Calculated distance to the site's neighbours, change in volume per atom and density of states near the Fermi level for point defects in crystals that contain arsenic

The distance to the site's neighbours, change in volume per atom and density of states near the Fermi level given below were computed for 7 point defects in crystals that contain arsenic at the r2SCAN level, with the unnamed plane-wave code used for all runs.

\begin{tabular}{lrrrrr}
\hline
crystal & crystal structure & defect & mean distance to neighbours (Å) & change in volume (\%) & DOS within 0.4 eV of the Fermi level (states/eV per atom) \\
\hline
Ti4As3 & I-43d & V-doped, cell of 28 atoms & 2.692 & -0.6 & 0.8 \\
BaCu4As2 & R-3m & S-doped, cell of 28 atoms & 2.688 & -0.7 & 0.2 \\
La6Bi3SbAs2 & C2/m & Te-doped, cell of 36 atoms & 3.343 & -0.4 & 0.2 \\
Ta2AsP & Imm2 & Sn-doped, cell of 36 atoms & 2.704 & 1.5 & 0.2 \\
VCrAs2 & Pmc2\_1 & 6.25\% P & 2.540 & -0.8 & 0.7 \\
In8As5N3 & I-4m2 & Te-doped, cell of 32 atoms & 2.784 & 1.9 & 0.1 \\
BaPd2As2 & I4/mmm & Y-doped, cell of 25 atoms & 3.387 & -2.8 & 0.4 \\
\hline
\end{tabular}

Density of states near the Fermi level and change in volume per atom run roughly against each other: the crystals with a higher density of states near the Fermi level mostly have a smaller change in volume per atom. Exceptions exist, such as V-doped Ti4As3 compared with Y-doped BaPd2As2. The density of states near the Fermi level of V-doped Ti4As3 (0.8 states/eV per atom) is higher than that of Y-doped BaPd2As2 (0.4 states/eV per atom), but its change in volume per atom (-0.6 %) is larger than -2.8 %. In terms of change in volume per atom, Te-doped In8As5N3 comes out on top with 1.9 %, and Y-doped BaPd2As2 at the bottom with -2.8 %.